This table holds the elastic constant C12 and formation energy of 15 crystals of space group P6/mmm. The numbers come from MACE-MPA-0 calculations run in MACE.

<table>
<tr><th>crystal</th><th>C12 (GPa)</th><th>formation energy (eV/atom)</th></tr>
<tr><td>AlB2</td><td>193</td><td>-0.065</td></tr>
<tr><td>LaDyRu6B4</td><td>154</td><td>-0.439</td></tr>
<tr><td>YZrCo6B4</td><td>152</td><td>-0.507</td></tr>
<tr><td>GaIr3Ge2</td><td>144</td><td>-0.200</td></tr>
<tr><td>NbCo6Si6</td><td>139</td><td>-0.500</td></tr>
<tr><td>TiCu2</td><td>111</td><td>-0.113</td></tr>
<tr><td>FeCoSn2</td><td>101</td><td>-0.069</td></tr>
<tr><td>MnCoGe2</td><td>101</td><td>-0.198</td></tr>
<tr><td>MnIrGe2</td><td>101</td><td>-0.073</td></tr>
<tr><td>Zn3Tl2TeN2</td><td>87</td><td>0.120</td></tr>
<tr><td>In2Ni3Sn</td><td>86</td><td>-0.215</td></tr>
<tr><td>RhPb</td><td>81</td><td>-0.063</td></tr>
<tr><td>LaAl3Pd2</td><td>57</td><td>-0.843</td></tr>
<tr><td>TlSb2</td><td>53</td><td>0.056</td></tr>
<tr><td>Li2LaAl3</td><td>29</td><td>-0.306</td></tr>
</table>

Of all crystals in the table, Zn3Tl2TeN2 has the highest formation energy (0.120 eV/atom). LaAl3Pd2 has the lowest formation energy (-0.843 eV/atom). Plot elastic constant C12 against formation energy for these crystals. The points show no clear pattern. Take the 3 crystals that contain lanthanum. On average, their formation energy is -0.529 eV/atom. The other crystals average -0.152 eV/atom.